**Antimony-doped crystals and their calculated substitution energy and gap between filled and empty levels**

Using the unnamed code at the HSE06 level, the substitution energy and gap between filled and empty levels were computed for 6 antimony-doped crystals, and the table below reports them.

| crystal | crystal structure | defect | substitution energy (eV) | gap between filled and empty levels (eV) |
|---|---|---|---|---|
| CuAgHgGeTe4 | I-4 | Sb-doped, cell of 32 atoms | 0.82 | 0.000 |
| Sn3PbTe4 | Cmmm | Sb-doped, cell of 32 atoms | 1.02 | 0.000 |
| Cu3AsS4 | Pmn2_1 | Sb-doped, cell of 32 atoms | 2.11 | 0.000 |
| In2S3 | R-3c | Sb-doped, cell of 40 atoms | 2.72 | 0.661 |
| In2Si2O7 | Fd-3m | Sb-doped, cell of 44 atoms | 6.22 | 0.000 |
| AlN | wurtzite | Sb-doped, cell of 72 atoms | 7.26 | 3.138 |

In general, a larger gap between filled and empty levels goes along with a higher substitution energy in these crystals, with some exceptions. Not every pair fits the tendency. The gap between filled and empty levels of Sb-doped In2S3 (0.661 eV) is larger than that of Sb-doped In2Si2O7 (0.000 eV), but the substitution energy of Sb-doped In2S3, 2.72 eV, is lower than the 6.22 eV found for Sb-doped In2Si2O7. Of the crystals in the table, Sb-doped AlN has the highest substitution energy, at 7.26 eV, and Sb-doped CuAgHgGeTe4 the lowest substitution energy, at 0.82 eV.

All defects are treated as neutral, with energies given for atoms exchanged with the pure elements.